**Crystals that contain lead: maximum atomic spin moments**

This entry covers 8 crystals that contain lead. Their maximum atomic spin moments were calculated with HSE06, using the unnamed plane-wave code. All calculations start from structures that had been relaxed with r2SCAN. Mean atomic masses are taken from the formulas.

| crystal | max. spin moment of an atom (μB) | mean atomic mass (u) |
|---|---|---|
| HfRuPb2O6 (P4/mmm) | 1.152 | 79.00 |
| MnPbPF (P4/nmm) | 3.953 | 78.03 |
| FePbO2 (Cmcm) | 1.881 | 73.76 |
| ZrRu2Pb3O9 (Cmmm) | 1.117 | 70.60 |
| ZrRuPb2O6 (Fm-3m) | 1.163 | 70.27 |
| CuPb2TeO6 (I4/m) | 0.769 | 70.15 |
| TiRuPb2O6 (I4/m) | 1.149 | 65.93 |
| Ba2FePbO6 (Fm-3m) | 3.658 | 63.37 |

The largest maximum atomic spin moment here is 3.953 μB, for MnPbPF. The smallest is 0.769 μB, for CuPb2TeO6. In this set, the mean atomic mass does not follow the maximum atomic spin moment in any clear way. The mean maximum atomic spin moment is 1.145 μB for the 4 crystals that contain ruthenium. It is 2.565 μB for the remaining ones.